The table lists the volume per atom and formation energy of 11 crystals that contain lead, calculated with PBE+U in VASP 6.6.1. The mean atomic mass is taken from the formulas. It is not an output of the calculations.

| crystal | structure | volume per atom (Å³) | formation energy (eV/atom) | mean atomic mass (u) |
|---|---|---|---|---|
| GdNiPb | Pnma | 21.9 | −0.39 | 141.05 |
| CrPb4Bi3O13 | R3m | 15.7 | −1.54 | 81.70 |
| Cs2Mn2Pb2O7 | P-3m1 | 21.5 | −1.65 | 69.39 |
| FeMoPbO5 | P-1 | 18.2 | −1.80 | 54.87 |
| V2Ge4Pb3O14 | P321 | 14.1 | −2.00 | 53.83 |
| V2MnPb3O9 | Cmcm | 13.8 | −2.00 | 61.49 |
| V6CdPb2O18 | R3m | 12.7 | −2.12 | 41.50 |
| V3CdPbO9 | Cc | 13.8 | −2.15 | 44.03 |
| BaV4Pb3O12 | R-3 | 12.4 | −2.27 | 57.73 |
| Pr3Mn4PbO12 | Pm | 12.2 | −2.64 | 52.08 |
| La3CrPbO8 | Cmcm | 16.4 | −3.04 | 61.84 |

Across the table, a higher mean atomic mass and a larger volume per atom generally occur together. The trend does not hold for BaV4Pb3O12 and V3CdPbO9, among others: BaV4Pb3O12 has the higher mean atomic mass of the two (57.73 u against 44.03 u) but a smaller volume per atom (12.4 Å³ against 13.8 Å³). FeMoPbO5 and V2Ge4Pb3O14 nearly match in mean atomic mass (54.87 u, 53.83 u) but not in volume per atom (18.2 Å³, 14.1 Å³). The volume per atom is largest for GdNiPb, at 21.9 Å³, and smallest for Pr3Mn4PbO12, at 12.2 Å³. Grouping the crystals by whether they contain vanadium gives a mean volume per atom of 13.4 Å³ for the 5 that do and 17.6 Å³ for the others.